**Crystals with the zinc-blende structure and their density, lattice parameter a and band gap**

The table holds 13 crystals with the zinc-blende structure. It lists their density, lattice parameter a and band gap. The unnamed code was used to compute these with r2SCAN+D3(BJ)-ATM. Mean atomic mass is taken from the formula. It is not part of the computed results.

```
crystal  density (g/cm³)  a (Å)  mean atomic mass (u)  band gap (eV)
InAs               5.594   6.08                  94.9            0.1
ZnS                4.181   5.37                  48.7            2.8
GaP                4.172   5.43                  50.3            1.8
GaS                3.463   5.80                  50.9            0.0
InP                4.750   5.89                  72.9            1.1
BSb                6.153   5.23                  66.3            0.8
BAs                5.250   4.77                  42.9            1.4
ZnTe               5.689   6.09                  96.5            1.9
ZnSe               5.336   5.64                  72.2            1.9
BN                 3.520   3.60                  12.4            5.0
BP                 2.999   4.52                  20.9            1.4
TaC               11.565   4.80                  96.5            0.0
AlP                2.364   5.46                  29.0            1.9
```

The largest lattice parameter a belongs to ZnTe, with 6.09 Å. The smallest belongs to BN, with 3.60 Å. Crystals with a higher mean atomic mass mostly have a larger lattice parameter a as well. This is a tendency, not a strict rule. Compare TaC with GaS. The mean atomic mass is higher for TaC, at 96.5 u against 50.9 u. The lattice parameter a of TaC, 4.80 Å, is nevertheless smaller than that of GaS, 5.80 Å. The mean atomic mass hardly differs between InAs and TaC. It is 94.9 u and 96.5 u. The lattice parameter a is clearly different, at 6.08 Å and 4.80 Å. The series ZnS 5.37 Å, ZnSe 5.64 Å, ZnTe 6.09 Å replaces one element by the next in its group. Each step raises the lattice parameter a. Split the table by whether the crystals contain boron. The 4 that do have a mean lattice parameter a of 4.53 Å. The rest have 5.62 Å.